# Table of bulk modulus and Drude plasma energy for crystals of space group Pmn2_1

Calculations with r2SCAN in the unnamed code give the bulk modulus and Drude plasma energy of the 6 crystals of space group Pmn2_1 shown in the table.

```json
[
  {"crystal": "WMoC", "bulk modulus (GPa)": 328.9, "Drude plasma energy (eV)": 6.04},
  {"crystal": "VWC", "bulk modulus (GPa)": 302.6, "Drude plasma energy (eV)": 4.87},
  {"crystal": "NbWC", "bulk modulus (GPa)": 296.6, "Drude plasma energy (eV)": 5.24},
  {"crystal": "TiWN", "bulk modulus (GPa)": 285.7, "Drude plasma energy (eV)": 4.74},
  {"crystal": "HfTiN", "bulk modulus (GPa)": 201.6, "Drude plasma energy (eV)": 3.72},
  {"crystal": "ZrTiN", "bulk modulus (GPa)": 193.8, "Drude plasma energy (eV)": 3.67}
]
```

The bulk modulus broadly follows the Drude plasma energy: crystals whose Drude plasma energy is higher mostly have a higher bulk modulus. NbWC departs from this: its Drude plasma energy is higher than that of VWC (5.24 eV against 4.87 eV), yet its bulk modulus is lower (296.6 GPa against 302.6 GPa). The highest bulk modulus, 328.9 GPa, belongs to WMoC, the lowest, 193.8 GPa, to ZrTiN. The 3 crystals that contain titanium have a mean bulk modulus of 227.0 GPa, the others one of 309.4 GPa.